### The minimum direct gap and formation energy of crystals of four elements

Calculations with PBE in Quantum ESPRESSO gave the minimum direct gap and formation energy of 11 crystals of four elements. These values are collected in the table. The mean atomic mass was worked out from the formula. The calculations did not produce it.

```
crystal      structure  minimum direct gap (eV)  formation energy (eV/atom)  mean atomic mass (u)
Ba2HfSi2O8        P4bm                      4.5                     -3.0901                  49.0
Ba2ZrSnO6        Fm-3m                      3.8                     -2.7498                  58.1
Ba2SrTi3O9          Pm                      2.8                     -3.1114                  43.3
CsTlBrF           P4mm                      2.8                     -1.7752                 109.0
TaPb2BiO6          R-3                      2.0                     -1.7362                  90.0
Al3Ga2As2P3         Cm                      1.7                     -0.5028                  46.3
MgZnRh4O8        F-43m                      0.8                     -1.0796                  45.0
ZnCd2Te2S           Cm                      0.6                     -0.5118                  96.2
La4MgHgSe8         I-4                      0.5                     -1.5659                 100.9
Sc2GeTe3Se        Imm2                      0.4                     -0.8816                  89.2
SnPbTeS            R3m                      0.3                     -0.3966                 121.4
```

Crystals with a larger minimum direct gap mostly have a lower formation energy. Al3Ga2As2P3 and La4MgHgSe8 break the tendency. With 1.7 eV, the minimum direct gap of Al3Ga2As2P3 is larger than the 0.5 eV of La4MgHgSe8. Its formation energy, -0.5028 eV/atom, is higher than the -1.5659 eV/atom of La4MgHgSe8. The minimum direct gap is largest for Ba2HfSi2O8 and smallest for SnPbTeS. The values are 4.5 eV and 0.3 eV. The crystals that contain barium number 3. They have a mean minimum direct gap of 3.7 eV. For the rest it is 1.1 eV.